### Calculated lattice parameter a, formation energy and density for crystals with the spinel structure that contain oxygen

The table below lists lattice parameter a, formation energy and density for 10 crystals with the spinel structure that contain oxygen, calculated with MACE-MPA-0+D3(BJ) in MACE 0.3.16.

| crystal | a (Å) | formation energy (eV/atom) | density (g/cm³) |
|---|---|---|---|
| In2CdO4 | 9.26 | -1.666 | 6.79 |
| Ga2CdO4 | 8.67 | -1.860 | 6.44 |
| ZnGa2O4 | 8.41 | -1.998 | 6.01 |
| MgIn2O4 | 8.97 | -2.100 | 5.85 |
| CdAl2O4 | 8.40 | -2.644 | 5.17 |
| MgGa2O4 | 8.39 | -2.370 | 5.13 |
| Sc2CdO4 | 9.00 | -3.038 | 4.85 |
| ZnAl2O4 | 8.13 | -2.841 | 4.54 |
| Sc2ZnO4 | 8.76 | -3.116 | 4.33 |
| MgAl2O4 | 8.10 | -3.215 | 3.55 |

In most pairs of crystals, the one with the higher density also has the higher formation energy. CdAl2O4 and MgGa2O4 do not fit this pattern. Density is higher for CdAl2O4 (5.17 g/cm³ against 5.13 g/cm³), while its formation energy is lower (-2.644 eV/atom against -2.370 eV/atom). The 3 entries that contain aluminium have an average formation energy of -2.900 eV/atom, compared with -2.307 eV/atom for all other entries. Values of formation energy range from -3.215 eV/atom for MgAl2O4 to -1.666 eV/atom for In2CdO4.